Calculated work function, surface energy and mean nearest-neighbour distance for films with (100) faces

Listed here are 17 films with (100) faces together with their work function, surface energy and mean nearest-neighbour distance. The values were computed with LDA in VASP.

```
crystal        crystal structure    film  work function (eV)  surface energy (J/m²)  mean nearest-neighbour distance (Å)
Zr6CN5(100)                 C2/m   4.8 Å                3.21                   3.08                               2.2089
NiRu(100)                   C2/m  12.5 Å                5.33                   2.84                               2.5028
TiNiGe(100)                 Pnma   9.2 Å                3.21                   2.69                               2.3335
WP(100)                     Pnma  11.4 Å                5.15                   2.63                               2.4357
Co3Pd4(100)                 C2/m   5.2 Å                5.09                   2.17                               2.4853
TaAl2Ni(100)               I-4m2   7.5 Å                4.31                   2.09                               2.4889
Al2W(100)                   Cmmm   5.5 Å                4.60                   2.08                               2.6564
TaNbSb2(100)                Imm2   7.3 Å                4.65                   2.03                               2.7388
IrSbS(100)                Pmn2_1   7.7 Å                5.17                   1.70                               2.3508
LaRhO3(100)                 Pnma   5.7 Å                4.17                   1.56                               2.0436
ZnAl4Pt(100)                I422   9.2 Å                4.26                   1.29                               2.5038
VO2(100)                P4_2/mnm   4.5 Å                5.66                   1.24                               1.7703
SrAg2Si2(100)             I4/mmm   4.3 Å                3.90                   1.18                               2.5371
SrSi(100)                   Cmcm   7.1 Å                3.48                   1.08                               2.7943
Al8Co3(100)                 C2/m   8.1 Å                4.07                   1.05                               2.3896
PdS2(100)                   Pbca   8.3 Å                5.60                   0.91                               2.1342
PdSe2(100)                  Pa-3   9.3 Å                4.99                   0.45                               2.4433
```

A plot of the work function against the mean nearest-neighbour distance for these crystals would show no clear trend. With a mean nearest-neighbour distance of 2.3335 Å, TiNiGe(100) is close to IrSbS(100) (2.3508 Å). The work function of the two is nonetheless quite different, 3.21 eV for TiNiGe(100) and 5.17 eV for IrSbS(100). Of the crystals listed, 3 contain palladium. Their mean work function is 5.23 eV, while that of the others is 4.37 eV.